The table lists maximum shift of a host atom, outward shift of the neighbours and defect formation energy for 9 tungsten vacancies. All values were calculated with PBE+D3(BJ) in VASP.

| crystal | crystal structure | defect | max. shift of a host atom (Å) | mean outward shift of neighbours (Å) | defect formation energy (eV) |
|---|---|---|---|---|---|
| W3MoSe8 | P-6m2 | W vacancy (site 1 of 2), cell of 35 atoms | 0.0 | 0.0 | 4.9 |
| WMoSe4 | P-6m2 | W vacancy, cell of 23 atoms | 0.1 | 0.0 | 4.8 |
| WMoTeSe3 | P3m1 | W vacancy (next to 6 Se), cell of 35 atoms | 0.1 | 0.0 | 4.8 |
| TiWTe2S2 | P-6m2 | W vacancy, cell of 23 atoms | 0.1 | 0.0 | 5.7 |
| WSe2 | P6_3/mmc | W vacancy, −4.5% biaxial strain in the (0001) plane, cell of 23 atoms | 0.1 | -0.1 | 3.0 |
| W2Se3S | P3m1 | W vacancy (next to 3 S and 3 Se), cell of 23 atoms | 0.1 | 0.0 | 5.3 |
| W4Se5S3 | P3m1 | W vacancy (site 2 of 4), cell of 35 atoms | 0.1 | 0.0 | 5.3 |
| WTeSe | P-6m2 | W vacancy (next to 6 Te), cell of 23 atoms | 0.1 | -0.1 | 2.4 |
| WSeS | Pm | W vacancy (site 2 of 4), cell of 23 atoms | 0.5 | 0.0 | 5.4 |

A tendency is seen: as the defect formation energy rises, the outward shift of the neighbours mostly rises with it. Neutral defects are considered. Energies are given for atoms exchanged with the pure elements.